Overview of the calculated maximum atomic spin moment and maximum gap near the Fermi level of point defects in crystals that contain silicon

The table lists the calculated maximum atomic spin moment and maximum gap near the Fermi level of 7 point defects in crystals that contain silicon. All values were obtained with PW91 in SIESTA 5.4.2. The geometries were not relaxed in these calculations but had been optimized earlier with PBE.

```json
[
  {"crystal": "Mg2SiGeN4", "crystal structure": "Pc", "defect": "C-doped, cell of 32 atoms", "max. spin moment of an atom (μB)": 0.67, "max. gap near the Fermi level (eV)": 2.16},
  {"crystal": "Si5GeN8", "crystal structure": "R-3m", "defect": "Sb-doped, cell of 56 atoms", "max. spin moment of an atom (μB)": 0.22, "max. gap near the Fermi level (eV)": 1.90},
  {"crystal": "ZrHfSi2O8", "crystal structure": "I-4m2", "defect": "Si vacancy (site 2 of 2), cell of 35 atoms", "max. spin moment of an atom (μB)": 0.80, "max. gap near the Fermi level (eV)": 3.58},
  {"crystal": "Si3N4", "crystal structure": "P31c", "defect": "S-doped, cell of 28 atoms", "max. spin moment of an atom (μB)": 0.23, "max. gap near the Fermi level (eV)": 3.31},
  {"crystal": "SiGeO4", "crystal structure": "C222_1", "defect": "6.25% N", "max. spin moment of an atom (μB)": 0.76, "max. gap near the Fermi level (eV)": 2.51},
  {"crystal": "SiC7", "crystal structure": "P-42m", "defect": "Si vacancy, +0.8% biaxial strain in the (001) plane, cell of 31 atoms", "max. spin moment of an atom (μB)": 0.37, "max. gap near the Fermi level (eV)": 0.69},
  {"crystal": "Y2Si2O7", "crystal structure": "C2/m", "defect": "Si vacancy, cell of 32 atoms", "max. spin moment of an atom (μB)": 0.94, "max. gap near the Fermi level (eV)": 3.83}
]
```

The maximum gap near the Fermi level is largest for the Si vacancy in Y2Si2O7 (3.83 eV) and smallest for the Si vacancy in SiC7 (0.69 eV). In general, a larger maximum gap near the Fermi level is accompanied by a larger maximum atomic spin moment. An exception to this trend is S-doped Si3N4: its maximum gap near the Fermi level is larger than that of C-doped Mg2SiGeN4 (3.31 eV vs 2.16 eV), yet its maximum atomic spin moment is smaller (0.23 μB vs 0.67 μB).